## Debye temperature, density and bulk modulus across a set of crystals that contain germanium

Using UPET at the PET-OMat-S level, we computed the Debye temperature, density and bulk modulus of 7 crystals that contain germanium. The table collects these results.

```
crystal             elastic Debye temperature (K)  density (g/cm³)  bulk modulus (GPa)
Sr4Ca4Ge3Sn (Pm)                            239.8             3.65                30.2
GeC3 (P-4m2)                               1007.7             5.17               247.6
HfSi3Ge2N8 (Cm)                             773.5             6.20               220.2
GePb (zinc blende)                          182.6             6.93                32.4
TaGeC2 (P3m1)                               409.9             8.67               176.6
Lu2AgGe2 (P4/mbm)                           283.3             9.68                82.9
Ge3Pb (C2/m)                                210.9             6.20                45.5
```

- The Debye temperature is highest for GeC3, at 1007.7 K, and lowest for GePb, at 182.6 K.
- In most cases, the crystal with the higher Debye temperature also has the higher bulk modulus.
- Sr4Ca4Ge3Sn and GePb go against this. The Debye temperature is higher for Sr4Ca4Ge3Sn (239.8 K) than for GePb (182.6 K), whereas the bulk modulus of Sr4Ca4Ge3Sn, 30.2 GPa, is lower than that of GePb, 32.4 GPa.